Table of mean nearest-neighbour distance and density for crystals of space group I-4m2

Here are 15 crystals of space group I-4m2 with their mean nearest-neighbour distance and density. The values were calculated with SevenNet-l3i5, using SevenNet. The mean atomic mass is not a result of the calculations. It follows directly from the formula.

```
crystal      mean atomic mass (u)  mean nearest-neighbour distance (Å)  density (g/cm³)
VInSi2O8                       29                                 1.71            4.611
Al2InN3                        35                                 1.96            4.759
LaTa2AgO7                      66                                 2.05            7.187
Al2Ga3As5                      64                                 2.49            4.455
Si2Ge3Pb                       80                                 2.49            5.263
TiSi                           38                                 2.51            4.001
Al2Ga2InAs5                    68                                 2.52            4.547
SrCoNiAs2                      71                                 2.54            6.465
Al2InSbAs2                     73                                 2.58            4.361
Mg5Te2S3                       47                                 2.58            2.886
SrNiCuAs2                      72                                 2.59            6.355
In3AsP2                        80                                 2.60            4.851
Co2PtIr                       126                                 2.64           16.084
In3SbAs2                      103                                 2.73            5.348
BaReBi2                       185                                 3.06            9.756
```

- The mean nearest-neighbour distance and the mean atomic mass mostly move together in this table, with a larger mean nearest-neighbour distance usually meaning a higher mean atomic mass.
- Compare Mg5Te2S3 with Si2Ge3Pb: the mean nearest-neighbour distance is 2.58 Å for Mg5Te2S3 and 2.49 Å for Si2Ge3Pb, so Mg5Te2S3 has the larger mean nearest-neighbour distance. Even so, its mean atomic mass of 47 u is lower than the 80 u of Si2Ge3Pb.
- TiSi and LaTa2AgO7 go against the trend as well. The mean nearest-neighbour distance of TiSi is larger (2.51 Å compared with 2.05 Å), but its mean atomic mass (38 u) is lower than that of LaTa2AgO7 (66 u).
- The mean nearest-neighbour distance is largest for BaReBi2 (3.06 Å) and smallest for VInSi2O8 (1.71 Å).

One caution: a calculation of this kind does not show that a crystal can be made. Some of the ones here exist only on paper.